The values in the table are not measured but calculated: minimum direct gap and effective hole mass for 16 crystals of space group Pm, obtained with LDA in CP2K 2026.2.

```
crystal      minimum direct gap (eV)  hole mass (mₑ)
Mo4Te7S                          0.7           2.050
TiCdH2O4                         2.4           1.003
YAlGa2As4                        0.7           0.719
Al2GaBN4                         4.0           0.714
Si7PbC8                          1.3           0.647
Mg2CdSn5Se8                      0.6           0.619
Sb4Se3S3                         0.9           0.541
Al4Te2SeS                        0.9           0.537
Zr3TiSe2O6                       1.0           0.533
GaInB2N4                         0.8           0.488
Al8Se7S                          1.0           0.401
AlGa4In3N8                       0.9           0.359
Sc3SbTe3Se3                      0.8           0.319
In4SeS3                          1.3           0.271
Ga8Se7S                          0.8           0.214
AlGa5As6                         0.6           0.094
```

The largest effective hole mass in the table is that of Mo4Te7S, at 2.050 mₑ. At the other end stands AlGa5As6, with 0.094 mₑ. The effective hole mass does not follow the minimum direct gap in any clear way for these crystals. Of the crystals in the table, 3 contain tellurium. Their mean effective hole mass is 0.969 mₑ, compared with 0.508 mₑ for all the others.